Listed below are 8 crystals of space group R-3m that contain silver with their density and band gap, calculated in the unnamed code at the r2SCAN level. The calculations do not determine the mean atomic mass, which the formula gives.

```
crystal  mean atomic mass (u)  density (g/cm³)  band gap (eV)
KAgCl2                  54.47              3.6            3.1
RbAgBr2                 88.29              4.7            2.8
LaAgS2                  77.72              5.5            2.6
KAgF2                   46.24              4.6            2.2
Ag2BrCl                 82.77              6.0            1.3
LuAgTe2                134.51              7.9            1.1
ScAgTe2                102.01              6.3            0.6
Ag                     107.87             10.4            0.0
```

Crystals with a higher density tend to have a smaller band gap. RbAgBr2 and KAgF2 depart from this tendency. The density of RbAgBr2 is higher (4.7 g/cm³ against 4.6 g/cm³), but its band gap is larger (2.8 eV against 2.2 eV). The band gap ranges from 0.0 eV for Ag to 3.1 eV for KAgCl2.